I used VASP with PBEsol to calculate the reflectance at 589 nm and lattice parameter a of the 7 crystals of space group P-4m2 in this table.

| crystal | reflectance at 589 nm (%) | a (Å) |
|---|---|---|
| ScCuS2 | 41.45 | 3.93 |
| CdSiP2 | 34.97 | 3.78 |
| YCuS2 | 32.94 | 4.14 |
| CdSnP2 | 32.54 | 4.10 |
| CdGeP2 | 32.45 | 3.89 |
| B2AsP | 29.85 | 3.29 |
| InCuSe2 | 28.59 | 4.10 |

- In this set, knowing the lattice parameter a of a crystal tells me little about its reflectance at 589 nm.
- I get the highest reflectance at 589 nm for ScCuS2, at 41.45 %, and the lowest reflectance at 589 nm for InCuSe2, at 28.59 %.
- Going down the group in the series CdSiP2 34.97 %, CdGeP2 32.45 %, CdSnP2 32.54 %, the reflectance at 589 nm neither rises nor falls all the way.